**Calculated density and mean nearest-neighbour distance of crystals that contain oxygen**

In the following table, 15 crystals that contain oxygen are compared by their density and mean nearest-neighbour distance, as calculated with PET-OMat-S+D3(BJ) in UPET. Values of the mean atomic mass come from the chemical formula alone and are not outputs of the calculations.

```
crystal               mean atomic mass (u)  density (g/cm³)  mean nearest-neighbour distance (Å)
SiO2 (Pccn)                           20.0              2.4                                1.617
CaH2CClO3 (C2/m)                      17.2              2.4                                1.417
MgH2O2 (P-3m1)                        11.7              2.4                                1.197
VOF3 (Pnc2)                           24.8              3.0                                1.792
MgZnO2 (R3m)                          30.4              4.2                                1.977
AlGaO3 (C2/m)                         28.9              4.7                                1.812
Ta2NbAsO10 (Amm2)                     49.3              5.0                                1.829
ZnSnO2 (P4mm)                         54.0              5.4                                2.073
Ba2ScNbO6 (Fm-3m)                     50.9              5.9                                2.213
BiVO4 (I4_1/amd)                      54.0              6.2                                1.849
Ge3SnO8 (Immm)                        38.7              6.2                                1.915
SiSn3O8 (C2/m)                        42.7              6.4                                1.910
Ba4Sn5PbO15 (P4/mmm)                  63.6              7.4                                2.243
BiIO (P4/nmm)                        117.3              8.1                                2.690
Ta2O5 (C2/c)                          63.1              8.7                                1.908
```

There is a general tendency for the mean nearest-neighbour distance to be larger when the mean atomic mass is higher. The tendency does not hold for BiVO4 and MgZnO2: BiVO4 has the higher mean atomic mass of the two, 54.0 u against 30.4 u, but its mean nearest-neighbour distance, 1.849 Å, is smaller than that of MgZnO2, 1.977 Å. Among these crystals, BiIO shows the largest mean nearest-neighbour distance (2.690 Å), while MgH2O2 shows the smallest (1.197 Å).